# Maximum atomic spin moment and lattice parameter a of crystals of space group Pa-3

Below are 8 crystals of space group Pa-3. We calculated their maximum atomic spin moment and lattice parameter a with rev-vdW-DF2, using VASP 6.6.1.

```
crystal  max. spin moment of an atom (μB)   a (Å)
MnTe2                                3.18  6.5991
CrTe2                                2.66  6.5794
CrSe2                                2.45  6.0470
CrS2                                 2.34  5.6894
MoTe2                                1.74  6.7248
MoSe2                                1.72  6.2546
MnS2                                 1.10  5.4963
TiTe2                                0.19  6.8121
```

Plot lattice parameter a against maximum atomic spin moment for these crystals. The points show no clear pattern. The mean maximum atomic spin moment is 2.48 μB for the 3 crystals that contain chromium. It is 1.59 μB for the remaining crystals. The maximum atomic spin moment spans from 0.19 μB for TiTe2 to 3.18 μB for MnTe2. In the series CrS2 2.34 μB, CrSe2 2.45 μB, CrTe2 2.66 μB, one element is replaced by the next one down its group. Each time, the maximum atomic spin moment increases.